The following table gives the band gap and mean nearest-neighbour distance for 13 crystals of space group Imm2 that contain sulfur. The values are results of PBE calculations run in VASP.

| crystal | band gap (eV) | mean nearest-neighbour distance (Å) |
|---|---|---|
| Zn2Hg2PbS5 | 1.1 | 2.467 |
| GeBi2Te3S | 0.0 | 2.784 |
| MgCd2Se2S | 1.2 | 2.555 |
| Mg2HgSe2S | 1.1 | 2.558 |
| Na2Bi2S3O | 0.2 | 2.620 |
| CdSn4Se4S | 0.3 | 2.766 |
| GeBi2Te2S2 | 0.0 | 2.676 |
| GeSb2Te3S | 0.0 | 2.723 |
| MnGe3Se2S2 | 0.0 | 2.620 |
| Mg3Se2S | 2.6 | 2.511 |
| Sn3TeSeS | 0.0 | 2.929 |
| GeAs2Te3S | 0.0 | 2.568 |
| In2GeTe2S2 | 0.0 | 2.619 |

In general, the band gap is smaller where the mean nearest-neighbour distance is larger. Against this tendency, CdSn4Se4S has a larger mean nearest-neighbour distance than GeAs2Te3S (2.766 Å and 2.568 Å) but a larger band gap (0.3 eV and 0.0 eV).

Although the mean nearest-neighbour distance of Mg2HgSe2S (2.558 Å) is close to that of GeAs2Te3S (2.568 Å), the two differ clearly in band gap, with 1.1 eV against 0.0 eV. Along the series GeAs2Te3S 2.568 Å, GeSb2Te3S 2.723 Å, GeBi2Te3S 2.784 Å, in which a single element is replaced by the next one down its group, the mean nearest-neighbour distance rises at each step. Among the entries, Sn3TeSeS has the largest mean nearest-neighbour distance, at 2.929 Å, and Zn2Hg2PbS5 has the smallest mean nearest-neighbour distance, at 2.467 Å.

Band gaps from PBE generally fall short of measured band gaps.